**Lattice parameter a and bulk modulus of crystals of space group P3m1 that contain selenium**

The table lists the lattice parameter a and bulk modulus of 11 crystals of space group P3m1 that contain selenium, calculated with GFN1-xTB in tblite.

| crystal | a (Å) | bulk modulus (GPa) |
|---|---|---|
| ZrWSe3S | 3.482 | 50.83 |
| ZrW3Se5S3 | 3.359 | 55.38 |
| W2Mo2TeSe7 | 3.322 | 53.53 |
| WMoSe3S | 3.302 | 52.61 |
| NbMo3Se4S4 | 3.297 | 50.61 |
| WMoSe2S2 | 3.279 | 55.57 |
| WMoSeS3 | 3.247 | 57.19 |
| W2Mo2SeS7 | 3.236 | 57.64 |
| NbW3Se2S6 | 3.226 | 59.95 |
| W2SeS3 | 3.218 | 61.64 |
| NbW3SeS7 | 3.209 | 59.27 |

Compared pair by pair, the crystal whose lattice parameter a is larger usually has the lower bulk modulus. The tendency does not hold for ZrW3Se5S3 and NbMo3Se4S4. Although ZrW3Se5S3 has a larger lattice parameter a (3.359 Å against 3.297 Å), its bulk modulus of 55.38 GPa is higher than the 50.61 GPa of NbMo3Se4S4. The lattice parameter a ranges from 3.209 Å for NbW3SeS7 to 3.482 Å for ZrWSe3S.